**Calculated density of states near the Fermi level, distance to the site's neighbours and change in volume per atom of point defects in crystals that contain aluminium**

Using HISS calculations run in the unnamed code, the density of states near the Fermi level, distance to the site's neighbours and change in volume per atom were determined for 14 point defects in crystals that contain aluminium. The results are shown below.

| crystal | crystal structure | defect | DOS within 0.4 eV of the Fermi level (states/eV per atom) | mean distance to neighbours (Å) | change in volume (%) |
|---|---|---|---|---|---|
| Ti2AlN | P6_3/mmc | 12.5% Si | 0.32 | 2.844 | -1.0 |
| Ba3Al3Ga2 | P6_3/mmc | In-doped, cell of 32 atoms | 0.32 | 2.846 | 1.3 |
| CaAl2Ni3 | P6/mmm | Ba-doped, cell of 36 atoms | 0.27 | 3.246 | 1.9 |
| NbAl3 | I4/mmm | Sn-doped, cell of 36 atoms | 0.10 | 2.865 | 1.3 |
| MnAl2Si | P6_3/mmc | Sn-doped, cell of 32 atoms | 0.25 | 2.725 | 1.6 |
| TiAl3 | I4/mmm | 4.17% In | 0.27 | 2.863 | 1.5 |
| AlRu | CsCl type | Nb-doped, cell of 32 atoms | 0.33 | 2.757 | 1.7 |
| MnAl12 | Im-3 | Co-doped, cell of 52 atoms | 0.22 | 2.653 | 0.1 |
| TiAlCu2 | Heusler | Ga-doped, cell of 32 atoms | 0.31 | 2.598 | -0.1 |
| Al3Ni2 | P-3m1 | Sn-doped, cell of 30 atoms | 0.20 | 2.728 | 1.5 |
| Al5Mo | P6_322 | W-doped, cell of 36 atoms | 0.14 | 2.766 | 0.0 |
| NbAlRu2 | Heusler | Fe-doped, cell of 32 atoms | 0.01 | 2.615 | -0.6 |
| Al2Cu | I4/mcm | 6.25% Ni | 0.26 | 2.874 | -2.1 |
| Ti2AlC | P6_3/mmc | Nb-doped, cell of 32 atoms | 0.26 | 2.132 | 0.3 |

Among all entries, the largest distance to the site's neighbours is found for Ba-doped CaAl2Ni3 and the smallest distance to the site's neighbours for Nb-doped Ti2AlC, with values of 3.246 Å and 2.132 Å respectively. Here the change in volume per atom varies without any evident dependence on the distance to the site's neighbours.